### Computed defect formation energy, outward shift of the neighbours and maximum shift of a host atom for point defects in crystals that contain phosphorus

The 8 point defects in crystals that contain phosphorus in the table below were treated with PBEsol in VASP, and their calculated defect formation energy, outward shift of the neighbours and maximum shift of a host atom are listed.

| crystal | crystal structure | defect | defect formation energy (eV) | mean outward shift of neighbours (Å) | max. shift of a host atom (Å) |
|---|---|---|---|---|---|
| CdHgPI | Pmm2 | P-on-I antisite, cell of 32 atoms | 2.9 | -0.540 | 0.73 |
| Al5SbAs3P | Cm | Al vacancy (next to 2 As and 2 Sb), cell of 29 atoms | 2.6 | -0.320 | 0.54 |
| AlGa2In3P6 | Pm | Ga vacancy (site 2 of 2), cell of 23 atoms | 4.4 | -0.198 | 0.42 |
| Ga2AsP | R3m | Ga vacancy (next to 1 As and 3 P), cell of 27 atoms | 4.0 | -0.202 | 0.35 |
| BaRh2AsP | I4mm | Ba vacancy, cell of 24 atoms | 2.5 | -0.026 | 0.19 |
| Al3Ga2In2P7 | I-4m2 | In-on-Ga antisite, cell of 28 atoms | 0.5 | 0.132 | 0.14 |
| Al4SbAs2P | Pmm2 | P-on-Al antisite (next to 2 As, 1 P and 1 Sb), cell of 32 atoms | 2.4 | 0.039 | 0.11 |
| TaNb3P4 | C2 | Nb-on-Ta antisite, cell of 32 atoms | -0.2 | 0.000 | 0.00 |

A larger maximum shift of a host atom is, on the whole, accompanied by a higher defect formation energy. This tendency is not without exceptions. The P-on-I antisite in CdHgPI has a larger maximum shift of a host atom than the Ga vacancy in AlGa2In3P6 (0.73 Å against 0.42 Å), yet its defect formation energy is lower (2.9 eV against 4.4 eV). At 4.4 eV, the defect formation energy of the Ga vacancy in AlGa2In3P6 is the highest in the set. The lowest value, -0.2 eV, belongs to the Nb-on-Ta antisite in TaNb3P4. The energies given are for neutral defects, with the pure elements serving as the source and sink of atoms.